Density, formation energy, mean nearest-neighbour distance and density of states near the Fermi level for crystals that contain sodium

The table holds calculated density, formation energy, mean nearest-neighbour distance and density of states near the Fermi level. It covers 7 crystals that contain sodium. The method is PBEsol, and the program is VASP.

| crystal | density (g/cm³) | formation energy (eV/atom) | mean nearest-neighbour distance (Å) | DOS within 0.2 eV of the Fermi level (states/eV per atom) |
|---|---|---|---|---|
| Na2VOsO6 (R-3) | 5.98 | −1.824 | 1.99 | 0.34 |
| NaInH4 (R-3m) | 3.51 | 0.202 | 2.04 | 0.12 |
| Na2NbOsO6 (R-3) | 6.09 | −1.967 | 2.05 | 0.41 |
| Na2TaOsO6 (R-3) | 7.34 | −2.007 | 2.05 | 0.44 |
| Na2MnN2 (P-3m1) | 3.20 | −0.109 | 2.13 | 0.37 |
| Na2IN (P-6m2) | 3.24 | −0.620 | 2.54 | 0.30 |
| NaAlGa (P4/nmm) | 3.12 | −0.072 | 2.80 | 0.38 |

The formation energies mostly run against the densities of states near the Fermi level. A crystal with a higher density of states near the Fermi level usually has a lower formation energy. NaAlGa and Na2VOsO6 run against this tendency. The density of states near the Fermi level of NaAlGa is higher, at 0.38 states/eV per atom against 0.34 states/eV per atom. Yet its formation energy is higher, at −0.072 eV/atom against −1.824 eV/atom. The series Na2VOsO6 0.34 states/eV per atom, Na2NbOsO6 0.41 states/eV per atom, Na2TaOsO6 0.44 states/eV per atom replaces one element by the next one down its group. Each step raises the density of states near the Fermi level. The density of states near the Fermi level ranges from 0.12 states/eV per atom for NaInH4 to 0.44 states/eV per atom for Na2TaOsO6.